## Band gap and volume per atom across crystals with the zinc-blende structure that contain selenium

For 8 crystals with the zinc-blende structure that contain selenium, we calculated the band gap and volume per atom with PBE, using VASP, and collect the results here.

```
crystal  band gap (eV)  volume per atom (Å³)
SiSe               0.0                 28.94
HgSe               0.0                 30.79
SeS                0.0                 27.88
GeSe               0.1                 31.94
RaSe               2.0                 53.35
MgSe               2.5                 26.90
BeSe               2.7                 17.39
CaSe               3.1                 35.88
```

No clear link between band gap and volume per atom appears in these data. Along the series BeSe 2.7 eV, MgSe 2.5 eV, CaSe 3.1 eV, the band gap goes up at some steps and down at others.

The band gaps here come from PBE, which usually gives values smaller than measured ones.